Calculated Poisson's ratio, lattice thermal conductivity at 300 K and lattice parameter a for crystals with the zinc-blende structure

This table covers 9 crystals with the zinc-blende structure. It shows Poisson's ratio, lattice thermal conductivity at 300 K and lattice parameter a. These were computed with PET-MAD-S 1.6, using UPET.

| crystal | Poisson's ratio | lattice thermal conductivity at 300 K (W/(m K)) | a (Å) |
|---|---|---|---|
| HgTe | 0.3992 | 1.45 | 6.58 |
| CdTe | 0.3890 | 5.81 | 6.55 |
| SiGe | 0.2472 | 141.08 | 5.55 |
| AlP | 0.2503 | 116.21 | 5.48 |
| BeS | 0.2156 | 162.95 | 4.87 |
| MgO | 0.3188 | 111.36 | 4.57 |
| GaN | 0.2566 | 222.00 | 4.50 |
| AlN | 0.2196 | 298.33 | 4.37 |
| SiC | 0.1705 | 464.32 | 4.36 |

The Poisson's ratio ranges from 0.1705 for SiC to 0.3992 for HgTe. As a rule, a higher Poisson's ratio comes with a lower lattice thermal conductivity at 300 K. The rule is not strict. The tendency does not hold for GaN and SiGe. The Poisson's ratio is 0.2566 for GaN and 0.2472 for SiGe. The lattice thermal conductivity at 300 K is 222.00 W/(m K) for GaN and 141.08 W/(m K) for SiGe, so higher for GaN.